### Elastic constant C12 and maximum zone-centre phonon frequency without LO shift in crystals that contain ruthenium

For 19 crystals that contain ruthenium I computed the elastic constant C12 and maximum zone-centre phonon frequency without LO shift using PET-OMAD-S as implemented in UPET. The values are collected below.

\begin{tabular}{lrrr}
\hline
crystal & structure & C12 (GPa) & max. phonon at Γ, no LO shift (cm⁻¹) \\
\hline
MgZrGaRu & F-43m & 114 & 278 \\
ZrRuSb & half-Heusler & 106 & 172 \\
TaNbRuW & F-43m & 171 & 246 \\
ScRu & CsCl type & 98 & 215 \\
LaRu4As12 & Im-3 & 67 & 260 \\
HfInIrRu & F-43m & 147 & 197 \\
CuRu3 & P-6m2 & 169 & 282 \\
TiAl2Ru & F-43m & 146 & 356 \\
TiTa2Ru3 & P4/mmm & 149 & 277 \\
CaRu2As2 & I4/mmm & 72 & 282 \\
Be2PtRu & P4/mmm & 168 & 498 \\
V2Ru3Ge2 & R3m & 160 & 286 \\
TaAlAgRu & F-43m & 187 & 260 \\
Ti2Ru3Mo & P4/mmm & 126 & 346 \\
CuRu & P4/mmm & 270 & 248 \\
Al2CuRu & P4/mmm & 125 & 407 \\
TiRuCN & R3m & 205 & 691 \\
Al6Cu2Ru & I4/mmm & 79 & 318 \\
NbAlRu2 & P4/mmm & 159 & 378 \\
\hline
\end{tabular}

The maximum zone-centre phonon frequency without LO shift ranges from 172 cm⁻¹ for ZrRuSb to 691 cm⁻¹ for TiRuCN. The elastic constant C12 and the maximum zone-centre phonon frequency without LO shift appear unrelated here. Mean maximum zone-centre phonon frequency without LO shift: 418 cm⁻¹ over the 4 crystals that contain titanium, 288 cm⁻¹ over the rest.